# Calculated effective electron mass and band gap of crystals of three elements

For 15 crystals of three elements, the effective electron mass and band gap were calculated with WC, using PySCF 2.15.1. The values are collected below. All structures used here come from an earlier relaxation with r2SCAN.

```
crystal          structure  electron mass (mₑ)  band gap (eV)
GaAlSb2               P3m1               0.037          0.342
ZnHgS2              P6_3mc               0.051          0.304
InBN2                 P3m1               0.179          0.919
Al3SbAs2              P3m1               0.188          0.338
ScInN2                P3m1               0.189          1.355
CsZnCl3   cubic perovskite               0.196          1.159
HfSnO3    cubic perovskite               0.239          1.724
HfGeO3    cubic perovskite               0.274          1.437
GaAlP2                P3m1               0.356          1.325
HfSnO3                 R3m               0.377          2.639
B2PN                  P3m1               0.396          0.404
SrHfO3    cubic perovskite               0.462          3.675
HfGeO3                 R3m               0.624          3.551
K2Bi4S7               C2/c               0.957          1.279
K2P4S7                C2/c               1.027          1.493
```

No crystal here has an effective electron mass above that of K2P4S7, which is 1.027 mₑ, and none has one below that of GaAlSb2, which is 0.037 mₑ. In most cases a crystal whose band gap is larger than another's also has an effective electron mass that is larger.

Compare ScInN2 and B2PN: the band gap is 1.355 eV for ScInN2 and 0.404 eV for B2PN, while the effective electron mass is 0.189 mₑ and 0.396 mₑ. So here the larger band gap goes with the smaller effective electron mass. HfSnO3 (cubic perovskite) and K2Bi4S7 also go against the trend. HfSnO3 (cubic perovskite) has the larger band gap (1.724 eV against 1.279 eV), yet its effective electron mass is smaller (0.239 mₑ against 0.957 mₑ). Averaged over the 3 crystals that contain sulfur, the effective electron mass is 0.678 mₑ. Over the rest it is 0.293 mₑ.